# Point defects in crystals that contain oxygen: calculated defect formation energy and maximum gap near the Fermi level

The following table gives the defect formation energy and maximum gap near the Fermi level for 9 point defects in crystals that contain oxygen. These values come from PBEsol calculations carried out in GPAW.

| crystal | crystal structure | defect | defect formation energy (eV) | max. gap near the Fermi level (eV) |
|---|---|---|---|---|
| MgZn2O3 | P3m1 | Mg-on-Zn antisite (site 3 of 4), cell of 36 atoms | -2.4 | 1.4 |
| InBiO3 | R32 | In-on-Bi antisite, cell of 30 atoms | -1.2 | 1.5 |
| Ti2MnSnO6 | R3 | Mn-on-Sn antisite, cell of 40 atoms | -0.1 | 1.0 |
| Si2GeO6 | C2 | Si interstitial, cell of 37 atoms | 1.9 | 2.2 |
| HfSi2GeO8 | Pmm2 | H interstitial, cell of 25 atoms | 2.0 | 2.8 |
| GeO2 | P4_2/mnm | O vacancy, cell of 47 atoms | 4.6 | 1.7 |
| Y2TaNbO8 | P2 | Ta-on-Y antisite (site 2 of 2), cell of 24 atoms | 5.6 | 3.1 |
| Al2O3 | R-3 | O vacancy, cell of 39 atoms | 6.7 | 3.8 |
| CaTiO3 | cubic perovskite | Ca vacancy, cell of 39 atoms | 8.1 | 2.1 |

The O vacancy in Al2O3 has the largest maximum gap near the Fermi level in the table, and the Mn-on-Sn antisite in Ti2MnSnO6 has the smallest maximum gap near the Fermi level. Where the maximum gap near the Fermi level is larger, the defect formation energy is usually higher too. Compared with the O vacancy in GeO2, the Si interstitial in Si2GeO6 has a larger maximum gap near the Fermi level (2.2 eV against 1.7 eV) but a lower defect formation energy (1.9 eV against 4.6 eV), contrary to the trend. Defect energies are for neutral defects, with atoms exchanged with the pure elements.